Calculated net spin moments per atom for crystals that contain iron

This file covers 8 crystals that contain iron. Their net spin moments per atom are results of calculations with LDA in VASP, not measured values. All calculations start from structures previously relaxed with PBEsol. Mean atomic masses are included for reference. They follow from the formula of each crystal.

| crystal | net moment per atom (μB) | mean atomic mass (u) |
|---|---|---|
| La2FeO4 (I4/mmm) | 0.4 | 57 |
| Sr3Fe2Br2O5 (I4/mmm) | 0.6 | 51 |
| YZrFe4 (F-43m) | 0.9 | 67 |
| CaFe2S2O (Pmmn) | 1.0 | 39 |
| MgFeO2 (R-3m) | 1.0 | 28 |
| SrFe2S2O (Pmmn) | 1.1 | 47 |
| BaFe2S2O (Pmmn) | 1.1 | 55 |
| Mn2FeSn (Ama2) | 1.2 | 71 |

In this table, the mean atomic mass and the net spin moment per atom show no clear relation.